# Crystals of space group R-3m: elastic constant C44, Young's modulus and mean nearest-neighbour distance

Below you will find 10 crystals of space group R-3m, together with their elastic constant C44, Young's modulus and mean nearest-neighbour distance. These numbers were calculated using the unnamed plane-wave code and PBEsol.

```
crystal     C44 (GPa)  Young's modulus (GPa)  mean nearest-neighbour distance (Å)
CsLaS2             21                  55.22                                3.041
NaBiSe2            22                  55.42                                2.957
NaSbSe2            23                  57.84                                2.906
NaAsSe2            25                  68.58                                2.768
MgIn               28                  50.79                                3.070
Mg8Te3Se4S         40                  96.26                                2.770
ZrAlC2             52                 223.64                                2.229
Zr3Ge3N8           63                 202.73                                2.041
AlIn3N4           106                 279.17                                2.232
ZrTa6C7           265                 553.66                                2.227
```

The Young's modulus ranges from 50.79 GPa for MgIn up to 553.66 GPa for ZrTa6C7. Broadly speaking, where the Young's modulus is higher, the mean nearest-neighbour distance is smaller. Compared with Zr3Ge3N8, AlIn3N4 has the higher Young's modulus (279.17 GPa against 202.73 GPa), yet its mean nearest-neighbour distance of 2.232 Å is larger than the 2.041 Å of Zr3Ge3N8.